Calculated values of formation energy and lattice parameter a, crystals of space group I-4m2 that contain carbon

The table lists the formation energy and lattice parameter a of 8 crystals of space group I-4m2 that contain carbon, calculated with PBE in CP2K.

```
crystal     formation energy (eV/atom)  a (Å)
TiSi2C3                        -0.1351  3.163
HfSi4C5                        -0.1517  3.177
Si4Ge2SnC3                      0.4243  3.495
Si4Ge2PbC3                      0.5461  3.524
GePb3C2                         1.1576  4.008
HfSi4Ge2C3                      0.1803  3.424
Si4PbC5                         0.2015  3.215
Si4GeC5                        -0.1271  3.129
```

The lattice parameter a ranges from 3.129 Å for Si4GeC5 to 4.008 Å for GePb3C2. In general, a higher formation energy goes with a larger lattice parameter a in this table. Si4GeC5 is an exception to this: its formation energy is higher than that of HfSi4C5 (-0.1271 eV/atom against -0.1517 eV/atom), yet its lattice parameter a is smaller (3.129 Å against 3.177 Å). A mean lattice parameter a of 3.516 Å is found for the 5 crystals that contain germanium. The other crystals average 3.185 Å.